**Comparison of shear modulus and elastic constant C33 across crystals that contain copper**

Listed below are the shear modulus and elastic constant C33 of 11 crystals that contain copper. None of the values is taken from experiment: each was calculated with PET-OMat-S, with UPET 0.3.1 used for the runs.

| crystal | shear modulus (GPa) | C33 (GPa) |
|---|---|---|
| MgCuP (P-62m) | 48.33 | 172.23 |
| TiNb2Cu6Pt (P4mm) | 46.84 | 167.00 |
| ZrCuPb (P6_3/mmc) | 46.66 | 126.24 |
| CoCu2Ag (P-6m2) | 42.40 | 210.12 |
| Al2CuAsS2 (I-4m2) | 36.02 | 101.36 |
| SrNiCuAs2 (I-4m2) | 34.63 | 93.72 |
| Al2Cu5Ag (R-3m) | 30.77 | 218.52 |
| CuInS2 (P-4m2) | 25.36 | 83.13 |
| CrCuAsBr (R3m) | 17.44 | 84.59 |
| MnGaCu2Te4 (I-4) | 13.38 | 59.89 |
| CdCu2PbTe4 (I-42m) | 13.29 | 52.82 |

The shear modulus ranges from 13.29 GPa for CdCu2PbTe4 to 48.33 GPa for MgCuP. On the whole, a higher elastic constant C33 is accompanied by a higher shear modulus, though some exceptions occur. An exception to this is found in Al2Cu5Ag and ZrCuPb. The elastic constant C33 of Al2Cu5Ag is higher (218.52 GPa against 126.24 GPa), yet its shear modulus is lower, at 30.77 GPa compared with 46.66 GPa. The same is observed for CoCu2Ag relative to TiNb2Cu6Pt: with 210.12 GPa against 167.00 GPa, the elastic constant C33 of CoCu2Ag is higher, and yet its shear modulus is lower, at 42.40 GPa compared with 46.84 GPa.

These calculations say nothing about whether each crystal can be made. Some of the crystals considered exist only on paper.